Data set: Debye temperature, density and lattice parameter a of crystals with the cubic perovskite structure

The data set covers 13 crystals with the cubic perovskite structure. Their Debye temperature, density and lattice parameter a are computed values, from MACE-MPA-0+D3(BJ) calculations run in MACE.

```
crystal	elastic Debye temperature (K)	density (g/cm³)	a (Å)
MgTiO3	676.42	3.57	3.8229
CsZnCl3	253.86	4.06	4.9945
CaZrO3	604.62	4.20	4.1396
RbPbI3	108.59	4.47	6.2992
SrTiO3	681.48	5.07	3.9174
SrZrO3	567.41	5.18	4.1742
BaTiO3	606.68	6.02	4.0063
BaZrO3	513.04	6.05	4.2332
SrSnO3	524.45	6.20	4.0833
BaSnO3	479.43	7.03	4.1574
LaGaO3	545.06	7.25	3.8877
PbZrO3	423.98	7.85	4.1848
GaBiO3	443.30	9.31	3.8774
```

SrTiO3 has the highest Debye temperature of all entries, at 681.48 K. At the other end is RbPbI3, with 108.59 K. Crystals with a larger lattice parameter a generally have a lower Debye temperature, although the pattern is not without exceptions. One counter-example is CaZrO3, whose lattice parameter a of 4.1396 Å is larger than the 3.8774 Å of GaBiO3. Even so, its Debye temperature is higher, at 604.62 K compared with 443.30 K. Averaged over the 3 entries that contain titanium, the Debye temperature is 654.86 K, compared with 446.37 K for the rest.